Calculations with VASP at the PBEsol level supply the mean nearest-neighbour distances of the 13 crystals that contain lead assembled in the table. Only the mean atomic mass is independent of the calculations, being determined by the formula alone.

| crystal | mean atomic mass (u) | mean nearest-neighbour distance (Å) |
|---|---|---|
| Pb5TeSe2S2 (Amm2) | 138.57 | 2.951 |
| SnPb4S5 (I4/mmm) | 110.78 | 2.907 |
| TlIr2Pb2 (P-3m1) | 200.64 | 2.806 |
| ZnPbTeSe (P3m1) | 119.79 | 2.661 |
| Li2PbSbP (P4mm) | 74.76 | 2.657 |
| Au4Pb2SbP3 (Cm) | 141.70 | 2.431 |
| CdGePbS4 (I-4) | 74.35 | 2.358 |
| CoPbSeO (Cmcm) | 90.28 | 2.232 |
| Ba3Sn4PbO12 (Pmm2) | 64.30 | 2.193 |
| ZrTaPb2O6 (P4/mmm) | 78.26 | 2.193 |
| Si6PbC (P1) | 48.47 | 2.164 |
| MgPbO2 (P4/nmm) | 65.88 | 2.155 |
| Sr2TiPbO6 (I4/m) | 52.63 | 2.099 |

The data suggest that the mean atomic mass is generally higher in crystals whose mean nearest-neighbour distance is larger. One departure from the trend concerns SnPb4S5 and Au4Pb2SbP3. Although the mean nearest-neighbour distance of SnPb4S5 is larger, at 2.907 Å compared with 2.431 Å, its mean atomic mass is lower, 110.78 u against 141.70 u. The comparison of Pb5TeSe2S2 with TlIr2Pb2 also breaks the pattern: with 2.951 Å against 2.806 Å, Pb5TeSe2S2 has the larger mean nearest-neighbour distance of the two, while its mean atomic mass (138.57 u) is lower than that of TlIr2Pb2 (200.64 u). The mean nearest-neighbour distance spans the range from 2.099 Å for Sr2TiPbO6 to 2.951 Å for Pb5TeSe2S2.